### Results for crystals that contain platinum: Young's modulus, formation energy and transverse speed of sound

For 10 crystals that contain platinum, the Young's modulus, formation energy and transverse speed of sound were calculated with PET-OMAD-S, using UPET. The values are collected below. Mean atomic masses are given for comparison. They follow from the formula and are not an output of the calculations.

| crystal | structure | mean atomic mass (u) | Young's modulus (GPa) | formation energy (eV/atom) | transverse speed of sound (km/s) |
|---|---|---|---|---|---|
| Rb2PtCl4 | P4/mmm | 73 | 18.6 | -1.382 | 1.399 |
| TiPtSi | Pnma | 90 | 231.9 | -1.073 | 2.947 |
| AlPt | P2_13 | 111 | 188.9 | -1.042 | 2.357 |
| NbPt2 | Immm | 161 | 275.6 | -0.728 | 2.475 |
| TiPt3Si4 | Pm | 93 | 156.8 | -0.673 | 2.373 |
| CaZnGaPt | R3m | 93 | 69.9 | -0.624 | 1.865 |
| Ta5Pt2W | P-4m2 | 185 | 249.2 | -0.366 | 2.258 |
| In2PdPt | C2/m | 133 | 75.2 | -0.339 | 1.470 |
| PdPtSe4 | Pca2_1 | 103 | 53.4 | -0.269 | 1.461 |
| Cd7Pt3 | Im-3m | 137 | 47.1 | -0.186 | 1.228 |

On the whole, the Young's modulus rises with the transverse speed of sound: where the transverse speed of sound is higher, the Young's modulus tends to be higher too. TiPt3Si4 and Ta5Pt2W go the other way. Although the transverse speed of sound of TiPt3Si4 is higher (2.373 km/s versus 2.258 km/s), its Young's modulus of 156.8 GPa is lower than the 249.2 GPa found for Ta5Pt2W. No crystal here has a Young's modulus above that of NbPt2, which is 275.6 GPa, and none has one below that of Rb2PtCl4, which is 18.6 GPa.